## Calculated mean nearest-neighbour distance, Young's modulus and Poisson's ratio of crystals that contain nickel

For each of 9 crystals that contain nickel, the table gives the mean nearest-neighbour distance, Young's modulus and Poisson's ratio, computed with MACE-MPA-0 using the MACE 0.3.16 code.

<table>
<tr><th>crystal</th><th>structure</th><th>mean nearest-neighbour distance (Å)</th><th>Young's modulus (GPa)</th><th>Poisson's ratio</th></tr>
<tr><td>MnFe2Ni9</td><td>Cmmm</td><td>2.49</td><td>260</td><td>0.287</td></tr>
<tr><td>FeCoNi2</td><td>Pmm2</td><td>2.50</td><td>243</td><td>0.291</td></tr>
<tr><td>CaNiO2</td><td>R-3m</td><td>2.23</td><td>222</td><td>0.247</td></tr>
<tr><td>Fe5Ni</td><td>Cmmm</td><td>2.48</td><td>209</td><td>0.307</td></tr>
<tr><td>InNi6Sn</td><td>P4/mmm</td><td>2.63</td><td>195</td><td>0.297</td></tr>
<tr><td>ScNi4Pt</td><td>Cmmm</td><td>2.47</td><td>194</td><td>0.306</td></tr>
<tr><td>Ni4Pt4Si5Ge3</td><td>Pm</td><td>2.37</td><td>165</td><td>0.321</td></tr>
<tr><td>Ti5NiPb2B</td><td>Amm2</td><td>2.47</td><td>121</td><td>0.322</td></tr>
<tr><td>Al4Ni3Cu3Ag2</td><td>P3m1</td><td>2.48</td><td>78</td><td>0.390</td></tr>
</table>

Of all the crystals here, Al4Ni3Cu3Ag2 has the highest Poisson's ratio, at 0.390, and CaNiO2 the lowest Poisson's ratio, at 0.247. A higher Young's modulus tends to go with a lower Poisson's ratio in this table. One pair that breaks the pattern is MnFe2Ni9 and CaNiO2. Although MnFe2Ni9 has a higher Young's modulus (260 GPa, compared with 222 GPa for CaNiO2), its Poisson's ratio is higher (0.287, compared with 0.247).